The following table gathers 10 crystals of two elements, together with their density and mean nearest-neighbour distance as calculated at the PET-OMAD-S+D3(BJ) level in UPET. Unlike the other columns, the mean atomic mass was not calculated but simply follows from the formula of each crystal.

\begin{tabular}{lrrr}
\hline
crystal & mean atomic mass (u) & density (g/cm³) & mean nearest-neighbour distance (Å) \\
\hline
GaP (zinc blende) & 50.3 & 4.28 & 2.3328 \\
ZnSe (wurtzite) & 72.2 & 5.53 & 2.4137 \\
CdSe (zinc blende) & 95.7 & 5.83 & 2.6063 \\
SeO3 (C2/m) & 31.7 & 4.47 & 1.8194 \\
InBr (Cmcm) & 97.4 & 5.66 & 2.9609 \\
TaAs2 (C2/m) & 110.3 & 10.73 & 2.5676 \\
BrF3 (Cmc2\_1) & 34.2 & 3.44 & 1.8676 \\
MgC2 (C2/c) & 16.1 & 2.31 & 1.5848 \\
In2O3 (R-3c) & 55.5 & 7.33 & 2.1211 \\
RuS2 (Pnnm) & 55.1 & 6.27 & 2.2357 \\
\hline
\end{tabular}

Crystals with a higher mean atomic mass tend to have a larger mean nearest-neighbour distance as well. You can see an exception in In2O3 and GaP: In2O3 has the higher mean atomic mass of the two, 55.5 u compared with 50.3 u, and still its mean nearest-neighbour distance (2.1211 Å) is smaller than that of GaP (2.3328 Å). The mean nearest-neighbour distance ranges from 1.5848 Å for MgC2 up to 2.9609 Å for InBr.